# Crystals of space group Pm-3m: mean nearest-neighbour distance and density

Calculations with PBEsol in the unnamed code gave the mean nearest-neighbour distance and density shown here. The set covers 11 crystals of space group Pm-3m. Mean atomic mass is a property of the formula, not an output of the calculations.

| crystal | mean nearest-neighbour distance (Å) | density (g/cm³) | mean atomic mass (u) |
|---|---|---|---|
| Hf3VN4 | 2.2176 | 12.23 | 80.3 |
| Lu4Se3S | 2.7468 | 9.70 | 121.1 |
| Lu4SeS3 | 2.6859 | 9.37 | 109.4 |
| HfV3N4 | 2.1056 | 8.61 | 48.4 |
| Zr4C3N | 2.3203 | 6.89 | 51.9 |
| LaY3N4 | 2.4834 | 6.26 | 57.7 |
| TiCr3N4 | 2.0591 | 6.18 | 32.5 |
| Y3InN | 2.5775 | 6.09 | 79.1 |
| Al4Sb3As | 2.7974 | 5.20 | 68.5 |
| Al4SbAs3 | 2.6881 | 4.86 | 56.8 |
| BaB6 | 1.9330 | 4.40 | 28.9 |

In most cases, where the mean nearest-neighbour distance is larger, the mean atomic mass is higher. Not all pairs follow the trend. Al4SbAs3 has a larger mean nearest-neighbour distance than Hf3VN4 (2.6881 Å vs. 2.2176 Å). Its mean atomic mass is lower, though: 56.8 u vs. 80.3 u. The mean nearest-neighbour distance hardly separates Lu4SeS3 (2.6859 Å) from Al4SbAs3 (2.6881 Å). The mean atomic mass does, at 109.4 u and 56.8 u.